## Calculated density, heat capacity at 300 K and Young's modulus for crystals of space group P-4m2

The density, heat capacity at 300 K and Young's modulus shown for the following 10 crystals of space group P-4m2 were obtained by calculation, with PET-OMAD-S as the method and UPET as the code. Mean atomic masses are derived from the formulas and are not outputs of the calculations.

\begin{tabular}{lrrrr}
\hline
crystal & mean atomic mass (u) & density (g/cm³) & isobaric heat capacity at 300 K (J/(K·mol of atoms)) & Young's modulus (GPa) \\
\hline
Na2MgZnAs2 & 48 & 3.73 & 25 & 54 \\
AlGa3Sb4 & 90 & 5.24 & 24 & 68 \\
Mg2TeSe & 64 & 3.58 & 23 & 30 \\
ZnCd3S4 & 66 & 4.74 & 23 & 54 \\
Li2Zn2AsP & 42 & 4.32 & 23 & 113 \\
GaAl3As4 & 56 & 4.09 & 23 & 93 \\
Si5Ge3 & 45 & 3.56 & 21 & 119 \\
Si3Ge & 39 & 3.16 & 21 & 121 \\
MgZnO2 & 30 & 4.26 & 19 & 113 \\
ScAlN2 & 25 & 3.38 & 17 & 164 \\
\hline
\end{tabular}

In most cases, a crystal whose mean atomic mass is higher also has a higher heat capacity at 300 K. For ZnCd3S4 and Na2MgZnAs2, the relation is reversed. The mean atomic mass of ZnCd3S4 is higher (66 u against 48 u), but its heat capacity at 300 K is lower (23 J/(K·mol of atoms) against 25 J/(K·mol of atoms)). On average, the heat capacity at 300 K is 24 J/(K·mol of atoms) for the 3 crystals that contain arsenic, and 21 J/(K·mol of atoms) for the rest.